A table of maximum gap near the Fermi level and maximum atomic spin moment for point defects in crystals that contain oxygen

This table covers 10 point defects in crystals that contain oxygen. The maximum gap near the Fermi level and maximum atomic spin moment shown for each were computed with AM05, and the runs were done in SIESTA 5.4.2. Before these calculations, all structures had been relaxed with r2SCAN.

```
crystal    crystal structure                                      defect  max. gap near the Fermi level (eV)  max. spin moment of an atom (μB)
SrSnO3                   R-3                   V-doped, cell of 30 atoms                               1.997                              0.91
ZnCdO2                  P3m1                Cd vacancy, cell of 35 atoms                               0.256                              0.34
MgZnSiO4                  Cm                   B-doped, cell of 28 atoms                               2.647                              0.32
Al2O3                   Pbcn                  Zr-doped, cell of 40 atoms                               5.091                              0.67
MgO                rock salt                  Cr-doped, cell of 54 atoms                               2.274                              3.44
BiVO4               I4_1/amd                  Si-doped, cell of 36 atoms                               2.146                              0.89
K3NbO8                 I-42m  K vacancy (12-fold site), cell of 23 atoms                               2.526                              0.12
Ba6Ni5O15                R32                  Ag-doped, cell of 26 atoms                               0.352                              1.73
ZnGeO3                   R-3                  Cu-doped, cell of 40 atoms                               1.417                              0.59
CaCO3                   R-3c                   N-doped, cell of 40 atoms                               3.814                              0.76
```

Of all the crystals listed, Cr-doped MgO has the largest maximum atomic spin moment (3.44 μB) and the K vacancy in K3NbO8 the smallest (0.12 μB). We see no clear trend linking the maximum gap near the Fermi level to the maximum atomic spin moment in this set.